### Formation energy, volume per atom and band gap: values for crystals of two elements

The following entries cover 6 crystals of two elements. Their formation energy, volume per atom and band gap are calculated values, obtained with r2SCAN+rVV10 in the unnamed code.

| crystal | structure | formation energy (eV/atom) | volume per atom (Å³) | band gap (eV) |
|---|---|---|---|---|
| CsH | rock salt | −0.29 | 31.1 | 2.54 |
| PbSe | Cmcm | −0.63 | 28.4 | 1.17 |
| BeI2 | Ibam | −0.64 | 34.0 | 4.23 |
| CdS | rock salt | −0.75 | 20.0 | 0.73 |
| SrO | zinc blende | −2.80 | 21.5 | 2.81 |
| CaO | CsCl type | −2.82 | 12.1 | 3.25 |

Crystals with a higher formation energy tend to have a larger volume per atom as well, although the relation is not strict. One exception is CsH: its formation energy of −0.29 eV/atom is higher than the −0.64 eV/atom of BeI2, but its volume per atom, 31.1 Å³, is smaller than that of BeI2, 34.0 Å³. SrO and CaO have almost the same formation energy (−2.80 eV/atom and −2.82 eV/atom), but their volumes per atom differ clearly: 21.5 Å³ against 12.1 Å³.